The table holds calculated maximum gap near the Fermi level and substitution energy of 10 point defects in crystals that contain germanium. Method: LDA. Program: Quantum ESPRESSO.

```
crystal     crystal structure                                                               defect  max. gap near the Fermi level (eV)  substitution energy (eV)
GeSn3O8                  Immm                                           Bi-doped, cell of 24 atoms                                 0.3                       3.1
SiGe                     Pmm2                                           Sb-doped, cell of 24 atoms                                 0.3                       0.9
Zn2GeSnO6                  R3                                           Au-doped, cell of 40 atoms                                 1.0                       5.1
ZrGeO4                   F222  As-doped, +1.5% biaxial strain in the (110) plane, cell of 30 atoms                                 1.2                       7.4
Ge3Sn3N8                   Pm                                           Al-doped, cell of 28 atoms                                 1.3                      -2.2
Ge3N4                   Fd-3m                                            V-doped, cell of 28 atoms                                 1.4                      -0.6
Si2GeSn3N8                 Pm                                            B-doped, cell of 28 atoms                                 1.6                       3.1
Si2GeN4                   R3m                                           Sb-doped, cell of 28 atoms                                 2.0                       4.1
HfGeO4                   Cmmm                                           Ga-doped, cell of 24 atoms                                 2.1                       1.2
Si3Ge3N8                   R3                                           In-doped, cell of 28 atoms                                 2.9                       2.7
```

Here the maximum gap near the Fermi level says little about the substitution energy. No clear trend is seen. As-doped ZrGeO4 has the highest substitution energy in the table, 7.4 eV. The lowest substitution energy belongs to Al-doped Ge3Sn3N8, with -2.2 eV.

Conditions: neutral defects, with atoms exchanged with the pure elements.